## A table of computed gap between filled and empty levels and maximum atomic spin moment for point defects in crystals that contain hafnium

Computed values of the gap between filled and empty levels and maximum atomic spin moment are given for 8 point defects in crystals that contain hafnium. We used HSE06 within VASP 6.6.1. Before computing these properties, we relaxed each structure with PBE+D3(BJ).

\begin{tabular}{lrrrr}
\hline
crystal & crystal structure & defect & gap between filled and empty levels (eV) & max. spin moment of an atom (μB) \\
\hline
HfBrN & Pmmn & Hf vacancy, cell of 23 atoms & 0.00 & 0.5 \\
HfSnS4 & P-3m1 & 11.1\% Sb & 0.00 & 0.2 \\
HfSnSe3S & P3m1 & As-doped, cell of 24 atoms & 0.00 & 0.2 \\
ZrHf2SeS5 & P3m1 & Se vacancy, cell of 35 atoms & 0.15 & 0.1 \\
HfGeTe4 & Cmc2\_1 & Ge interstitial, cell of 37 atoms & 0.28 & 0.2 \\
HfAsI & P3m1 & I vacancy, −1\% biaxial strain in the (0001) plane, cell of 26 atoms & 0.42 & 0.1 \\
HfSe2 & CdI2 type & Se vacancy, +0.8\% biaxial strain in the (0001) plane, cell of 26 atoms & 0.44 & 0.2 \\
ZrHfS4 & P-3m1 & Nb-doped, cell of 54 atoms & 0.69 & 0.6 \\
\hline
\end{tabular}

In this set, the maximum atomic spin moment does not follow the gap between filled and empty levels in any clear way.